Calculated density and volume per atom across crystals of space group P4/mmm

We run UPET 0.3.1 with PET-OMat-S on 7 crystals of space group P4/mmm and report their calculated density and volume per atom in the table.

| crystal | density (g/cm³) | volume per atom (Å³) |
|---|---|---|
| FeCoNi6 | 8.89 | 10.9 |
| FeCo2Pd | 9.43 | 12.3 |
| Pr2MgSnO6 | 6.68 | 12.9 |
| HfNbPC | 8.93 | 14.6 |
| Nb3AlCu2 | 7.62 | 15.7 |
| Ti2GaMo | 6.81 | 15.9 |
| InAg2Au | 11.55 | 19.0 |

We find no clear link between the density and the volume per atom in this set. Dividing the mean atomic mass (in u) by the volume per atom (in Å³) and multiplying by 1.6605 yields the density in g/cm³. Compare FeCoNi6 and HfNbPC: the density is almost equal (8.89 g/cm³, 8.93 g/cm³), whereas the volume per atom differs clearly (10.9 Å³, 14.6 Å³). Of all entries, InAg2Au has the largest volume per atom, at 19.0 Å³, and FeCoNi6 has the smallest, at 10.9 Å³.